Here are the maximum atomic spin moment, band gap and mean nearest-neighbour distance of 8 films with (0001) faces that contain oxygen, as obtained from PBEsol calculations with VASP 6.6.1.

| crystal | crystal structure | film | max. spin moment of an atom (μB) | band gap (eV) | mean nearest-neighbour distance (Å) |
|---|---|---|---|---|---|
| Ce2SeO2(0001) | – | 12 Å, Se at the surface | 0.79 | 0.00 | 2.505 |
| Ce2SO2(0001) | – | 12 Å, S at the surface | 0.85 | 0.00 | 2.483 |
| Ce2O3(0001) | P-3m1 | 17.8 Å | 0.91 | 0.00 | 2.356 |
| Pr2O3(0001) | P-3m1 | 5.9 Å | 1.88 | 0.00 | 2.341 |
| Gd2O3(0001) | R-3c | 7.5 Å | 6.78 | 1.97 | 2.182 |
| TiOF(0001) | R-3m | 5.8 Å | 0.91 | 0.00 | 2.083 |
| Fe2O3(0001) | R-3c | 8.8 Å | 3.42 | 0.00 | 1.839 |
| V2O3(0001) | R-3c | 4.7 Å | 1.89 | 0.00 | 1.818 |

The maximum atomic spin moment and the mean nearest-neighbour distance tend to move in opposite directions in this table. The trend breaks for Gd2O3(0001) and V2O3(0001). Although Gd2O3(0001) has the larger maximum atomic spin moment of the two (6.78 μB and 1.89 μB), its mean nearest-neighbour distance is larger, at 2.182 Å against 1.818 Å. Ce2SeO2(0001) has the largest mean nearest-neighbour distance in the table at 2.505 Å, and V2O3(0001) the smallest mean nearest-neighbour distance at 1.818 Å. A close match in maximum atomic spin moment does not mean a close mean nearest-neighbour distance. Pr2O3(0001) and V2O3(0001) have 1.88 μB and 1.89 μB, but 2.341 Å and 1.818 Å.